**Crystals of space group P4/mmm: elastic constant C12, Debye temperature, density and maximum zone-centre phonon frequency without LO shift**

In this experiment 11 crystals of space group P4/mmm were calculated with MACE-MPA-0 in MACE 0.3.16, and their elastic constant C12, Debye temperature, density and maximum zone-centre phonon frequency without LO shift are set out below.

```
crystal    C12 (GPa)  elastic Debye temperature (K)  density (g/cm³)  max. phonon at Γ, no LO shift (cm⁻¹)
La2InCu         30.2                         181.71              6.9                                 105.6
AgPd2Sn         96.6                         235.75             10.4                                 171.5
LaMg2Mn         18.4                         261.27              4.3                                 205.8
CoNi6Sn        142.6                         445.34              9.2                                 253.3
NbAlCo2        116.7                         480.28              7.6                                 318.2
BaSnSO2         77.9                         359.66              5.7                                 364.8
Al4CuRu         44.2                         487.74              4.5                                 367.7
HfCrN2         176.6                         467.88             10.3                                 474.5
NbVSiC         261.5                         528.64              6.1                                 484.3
Ca2ZrHfO6      147.8                         548.23              5.2                                 828.0
CsNb2BiO7       17.0                         318.70              5.9                                 874.4
```

No crystal in the table exceeds NbVSiC in elastic constant C12 (261.5 GPa), and none falls below CsNb2BiO7 (17.0 GPa). On the whole, the elastic constant C12 is higher where the Debye temperature is higher. Al4CuRu and CoNi6Sn do not fit the pattern. With 487.74 K, Al4CuRu has a higher Debye temperature than CoNi6Sn with 445.34 K, yet the elastic constant C12 of Al4CuRu (44.2 GPa) is lower than that of CoNi6Sn (142.6 GPa).